## Computed values of gap between filled and empty levels, defect formation energy and maximum shift of a host atom for point defects in crystals that contain tin

Below are 8 point defects in crystals that contain tin with their gap between filled and empty levels, defect formation energy and maximum shift of a host atom. All values are calculated, with r2SCAN+rVV10 in the unnamed code.

```
crystal,crystal structure,defect,gap between filled and empty levels (eV),defect formation energy (eV),max. shift of a host atom (Å)
PtSn2Se3S3,Cm,"Se-on-S antisite (site 2 of 3), cell of 36 atoms",1.21,0.23,0.0
Sn2SeS,Pmn2_1,"S-on-Se antisite, cell of 32 atoms",0.95,-0.20,0.1
SiGe2Sn,P-4m2,"Ge-on-Sn antisite, cell of 32 atoms",0.32,-0.13,0.1
SnPbTeS,R3m,"S vacancy, cell of 27 atoms",0.22,2.38,0.1
Si4Ge5Sn,I-4m2,"Si interstitial, cell of 31 atoms",0.00,4.21,0.2
Ca3SnO,Pm-3m,"Ca vacancy, cell of 34 atoms",0.00,2.59,0.2
PtSn3Se8,P-3m1,"Sn interstitial, cell of 37 atoms",0.00,0.56,0.4
GeSnSeS,Pm,"S vacancy (next to 2 Ge and 1 Sn), cell of 31 atoms",0.60,2.52,0.7
```

No crystal here has a defect formation energy above that of the Si interstitial in Si4Ge5Sn (4.21 eV) or below that of the S-on-Se antisite in Sn2SeS (-0.20 eV). The gap between filled and empty levels and the defect formation energy tend to move in opposite directions, with some exceptions. The tendency does not hold for the S vacancy in GeSnSeS and the Sn interstitial in PtSn3Se8. The gap between filled and empty levels of the S vacancy in GeSnSeS is larger (0.60 eV against 0.00 eV), but its defect formation energy (2.52 eV) is higher than that of the Sn interstitial in PtSn3Se8 (0.56 eV). A mean defect formation energy of 0.78 eV is found for the 4 crystals that contain selenium, against 2.26 eV for the remaining ones. All defects are treated as neutral. Their energies refer to exchange of atoms with the pure elements.